### Summary of mean nearest-neighbour distance and effective electron mass in crystals that contain silicon

For 16 crystals that contain silicon, mean nearest-neighbour distance and effective electron mass were calculated with PBE+D3(BJ) in SIESTA 5.4.2 and are tabulated below.

| crystal | structure | mean nearest-neighbour distance (Å) | electron mass (mₑ) |
|---|---|---|---|
| Si2CN4 | Aea2 | 1.5116 | 0.85 |
| KAgSiF6 | F-43m | 1.9443 | 0.58 |
| Si3N4 | P6_3/m | 1.7399 | 0.50 |
| Na2BeSiO4 | Pc | 1.8086 | 0.46 |
| MgSiAs2 | Pna2_1 | 2.4178 | 0.40 |
| Mg2SiGeO6 | R3 | 1.8656 | 0.39 |
| Mg2SiO4 | spinel | 1.7937 | 0.37 |
| Si3Ge3N8 | R3 | 1.7755 | 0.37 |
| In2Si2O7 | C2/m | 1.7384 | 0.34 |
| ZnSiN2 | Pna2_1 | 1.8172 | 0.34 |
| MgZnSiGeO6 | R3 | 1.8622 | 0.32 |
| MgSiN2 | R3m | 1.7918 | 0.26 |
| Si2GeSn3N8 | Pm | 1.8546 | 0.25 |
| ZnCdSiGeO6 | R3 | 1.8832 | 0.24 |
| ZnSiN2 | R3m | 1.7852 | 0.22 |
| Cd2SiGeO6 | R3 | 1.9096 | 0.22 |

Here the effective electron mass and the mean nearest-neighbour distance are not clearly related. Of all entries, MgSiAs2 has the largest mean nearest-neighbour distance, at 2.4178 Å, and Si2CN4 the smallest, at 1.5116 Å. Such calculations do not establish that each crystal can be made, and some of them exist only on paper.